Table of elastic constant C12, elastic constant C44 and density for crystals that contain selenium

Listed are 6 crystals that contain selenium with their elastic constant C12, elastic constant C44 and density, as calculated in SIESTA with vdW-DF-C09.

```
crystal,structure,C12 (GPa),C44 (GPa),density (g/cm³)
PtSe2,CdI2 type,63.79,36,9.5
CdPbSeS,R3m,51.59,30,7.4
HgSe,zinc blende,49.79,15,7.8
HfSeS,P-3m1,25.51,16,7.0
CsKCdSe2,P-4m2,21.15,4,4.2
K2Se,antifluorite,12.41,7,2.4
```

Of the crystals listed, PtSe2 had the highest density, 9.5 g/cm³, and K2Se the lowest density, 2.4 g/cm³. On the whole, a higher elastic constant C12 went with a higher density in this table. CdPbSeS and HgSe did not fit the tendency. CdPbSeS had the higher elastic constant C12, 51.59 GPa against 49.79 GPa, and still the lower density, 7.4 g/cm³ against 7.8 g/cm³.